## Crystals that contain iron: volume per atom and net spin moment per atom

For 10 crystals that contain iron, volume per atom and net spin moment per atom were computed with VASP at the PBE level and are collected below.

```
crystal	volume per atom (Å³)	net moment per atom (μB)
Lu2FeB2C2 (Ibam)	13.29	0.0
Al9FeHg3Si5 (P-62m)	17.87	0.0
MnFeNiPdPt4 (Amm2)	14.43	1.2
SrFe3Si2 (Imma)	15.06	0.7
Zr2AlFe3 (P6_3/mmc)	14.91	0.6
Zr6Fe16Si6Ge (Fm-3m)	13.03	0.2
LaGaFe5 (Pnma)	15.04	1.5
LuFe2SiC (Cmcm)	12.71	0.0
TiFe2Sn3Bi (Pnma)	21.92	0.0
CrFeP (Pnma)	11.30	0.0
```

Across these crystals, net spin moment per atom does not follow volume per atom in any evident way. With a volume per atom of 14.91 Å³, Zr2AlFe3 is close to LaGaFe5 (15.04 Å³). Their net spin moments per atom, however, are 0.6 μB and 1.5 μB. With PBE, calculated volumes tend to be slightly too large, which makes densities slightly too low.